### Crystals that contain gallium and their calculated densities of states near the Fermi level

The table below lists the densities of states near the Fermi level of 8 crystals that contain gallium, which we calculate with LAK in VASP. We use crystal structures that were relaxed beforehand with PBEsol. We take the mean atomic mass directly from the formula rather than from the calculations.

```
crystal            mean atomic mass (u)  DOS within 0.2 eV of the Fermi level (states/eV per atom)
GaIn2W2C (Amm2)                     113                                                        0.5
Ga2InSb2As (P3m1)                    95                                                        0.0
AlGa2AsN4 (P-42m)                    37                                                        0.1
Ga2Hg3Pt3 (Pmm2)                    166                                                        0.3
LaMnGa2 (P4/mmm)                     83                                                        0.4
Al2Ga (I4/mmm)                       41                                                        0.4
Ga3Ru2 (P6_3/mmc)                    82                                                        0.4
GaIn (CsCl type)                     92                                                        0.4
```

The density of states near the Fermi level ranges from 0.0 states/eV per atom for Ga2InSb2As to 0.5 states/eV per atom for GaIn2W2C. Comparing the density of states near the Fermi level with the mean atomic mass, we see no consistent pattern in this table.